# A table of films that contain aluminium with their band gap and ionisation energy

We calculated the band gap and ionisation energy of 11 films that contain aluminium with PBE in Quantum ESPRESSO, and the table collects the results.

```
crystal,crystal structure,film,band gap (eV),ionisation energy (eV)
TaAlO4(001),C2/m,6.2 Å,4.4,6.8
AlInO3(11-20),R3c,5.2 Å,1.5,6.4
ScAlO3(001),Pnma,5.0 Å,3.2,6.0
AlN(10-10),wurtzite,8.1 Å,2.5,5.6
CaLaAlO4(100),I4mm,7.5 Å,3.2,4.8
ScAlAsP(100),Pmn2_1,6.1 Å,0.9,4.7
Al2Ga4Sb4AsP(010),–,"9 Å, P at the surface",0.7,4.7
Al2Ga2InSb5(11-20),R3m,8.9 Å,0.8,4.7
Al2TeC(11-20),–,"7 Å, Te at the surface",0.8,4.7
YAl2InN4(11-20),P3m1,5.1 Å,0.8,4.2
Sc5AlN6(100),C2/m,14.1 Å,0.2,3.2
```

The largest band gap belongs to TaAlO4(001), at 4.4 eV. The smallest belongs to Sc5AlN6(100), at 0.2 eV. A higher ionisation energy tends to go with a larger band gap in this table. AlInO3(11-20) and CaLaAlO4(100) go against this tendency: AlInO3(11-20) has the higher ionisation energy (6.4 eV against 4.8 eV), yet its band gap, 1.5 eV, is smaller than that of CaLaAlO4(100), 3.2 eV. Of the crystals listed, 4 contain oxygen. Their mean band gap is 3.1 eV, compared with 1.0 eV for the others.